Calculated band gaps of crystals of space group I4/mmm that contain gallium

Here we collect the band gaps of 8 crystals of space group I4/mmm that contain gallium. The values come from calculations with PBE, run in Quantum ESPRESSO 7.5. All structures were first relaxed with PBEsol. The calculations here used those structures. The column for mean atomic mass does not come from the calculations. It is taken from the formula.

| crystal | band gap (eV) | mean atomic mass (u) |
|---|---|---|
| Al2GaN3 | 2.594 | 27.62 |
| Y2GaN3 | 0.698 | 48.26 |
| Y2Ga3N5 | 0.485 | 45.70 |
| Sc2GaN3 | 0.432 | 33.61 |
| Ga2InN3 | 0.353 | 49.38 |
| GaIn2N3 | 0.214 | 56.90 |
| TaGa3 | 0.000 | 97.53 |
| SrGa4 | 0.000 | 73.30 |

Crystals with a larger band gap mostly have a lower mean atomic mass. Y2GaN3 and Sc2GaN3 go against this trend. Y2GaN3 has the larger band gap of the two, 0.698 eV against 0.432 eV. Yet its mean atomic mass is higher: 48.26 u against 33.61 u.